Minimum direct gap, minimum optical phonon frequency, maximum zone-centre phonon frequency without LO shift and mean nearest-neighbour distance calculated for crystals that contain tellurium

For 8 crystals that contain tellurium, the minimum direct gap, minimum optical phonon frequency, maximum zone-centre phonon frequency without LO shift and mean nearest-neighbour distance are given in the following table. The values were obtained from calculations with PBEsol in GPAW 26.7.0.

\begin{tabular}{lrrrrr}
\hline
crystal & structure & minimum direct gap (eV) & min. optical phonon at Γ (cm⁻¹) & max. phonon at Γ, no LO shift (cm⁻¹) & mean nearest-neighbour distance (Å) \\
\hline
Mg3Te2Se & P-6m2 & 1.07 & 17.8 & 320 & 2.87 \\
NaGa2AgTe4 & I-4 & 0.72 & 20.6 & 208 & 2.69 \\
MgHgTeSe & Pmm2 & 0.48 & 27.5 & 272 & 2.66 \\
SnPbTe2 & R-3m & 0.20 & 29.4 & 109 & 3.16 \\
NaLiHgTe2 & P-4m2 & 0.39 & 31.7 & 276 & 2.90 \\
BaLi3GaTe4 & P-43m & 1.26 & 42.5 & 352 & 2.80 \\
ZnTe & P6\_222 & 0.49 & 44.5 & 203 & 2.66 \\
AlGaCu2Te4 & I-4 & 0.67 & 56.4 & 303 & 2.57 \\
\hline
\end{tabular}

As a rule, crystals with a higher maximum zone-centre phonon frequency without LO shift are seen to have a larger minimum direct gap as well, although there are exceptions. The trend does not hold everywhere. Compared with NaGa2AgTe4, NaLiHgTe2 has a higher maximum zone-centre phonon frequency without LO shift (276 cm⁻¹ against 208 cm⁻¹), but its minimum direct gap is smaller (0.39 eV against 0.72 eV). The smallest minimum direct gap in this set, 0.20 eV, belongs to SnPbTe2, and the largest minimum direct gap, 1.26 eV, belongs to BaLi3GaTe4. Some of the crystals considered here exist only on paper, and calculations of this kind cannot show whether all of them can be made.